Entropy at 298 K and formation energy in crystals with the rock-salt structure that contain oxygen

Calculations with PBE, performed in Quantum ESPRESSO 7.5, provide the entropy at 298 K and formation energy of 6 crystals with the rock-salt structure that contain oxygen, which are shown in the table. The mean atomic mass is not a result of the calculations. It follows directly from the chemical formula.

| crystal | entropy at 298 K (J/(K·mol of atoms)) | mean atomic mass (u) | formation energy (eV/atom) |
|---|---|---|---|
| CdO | 29.47 | 64.2 | -0.995 |
| ZnO | 25.41 | 40.7 | -1.267 |
| BaO | 37.14 | 76.7 | -2.470 |
| MgO | 14.47 | 20.2 | -2.693 |
| SrO | 28.45 | 51.8 | -2.714 |
| CaO | 20.99 | 28.0 | -2.938 |

The values of entropy at 298 K span the interval between MgO, at 14.47 J/(K·mol of atoms), and BaO, at 37.14 J/(K·mol of atoms). The order of the crystals by entropy at 298 K matches their order by mean atomic mass in every case.